Films with (010) faces, computed work function and density of states near the Fermi level

For 9 films with (010) faces, work function and density of states near the Fermi level were calculated with SCAN, using GPAW. The results are tabulated below. Structures were relaxed beforehand with PBEsol.

```
crystal        crystal structure                     film  work function (eV)  DOS within 0.2 eV of the Fermi level (states/eV per atom)
PtIrSi2(010)              P2_1/m                    7.1 Å                 5.0                                                       0.41
TaW2Mo(010)                    –   9 Å, Ta at the surface                 4.8                                                       0.62
WMo(010)                       –   9 Å, Mo at the surface                 4.8                                                       0.77
TiSi2(010)                  Fddd                   10.2 Å                 4.7                                                       0.52
Nb2AsP(010)                 Imm2                    8.5 Å                 4.7                                                       0.67
HfTa3Nb2(010)                  –  14 Å, Hf at the surface                 4.6                                                       1.37
Ti2TaSi3(010)                  –  12 Å, Ta at the surface                 3.9                                                       0.61
Li2Ga(010)                  Cmcm                   18.7 Å                 3.7                                                       0.35
TiSi(010)                      –  12 Å, Ti at the surface                 3.6                                                       0.62
```

The largest work function in the table belongs to PtIrSi2(010) (5.0 eV), the smallest to TiSi(010) (3.6 eV). The table gives no clear connection between work function and density of states near the Fermi level. Averaged over the 3 crystals that contain titanium, work function is 4.1 eV. Over the remaining crystals it is 4.6 eV.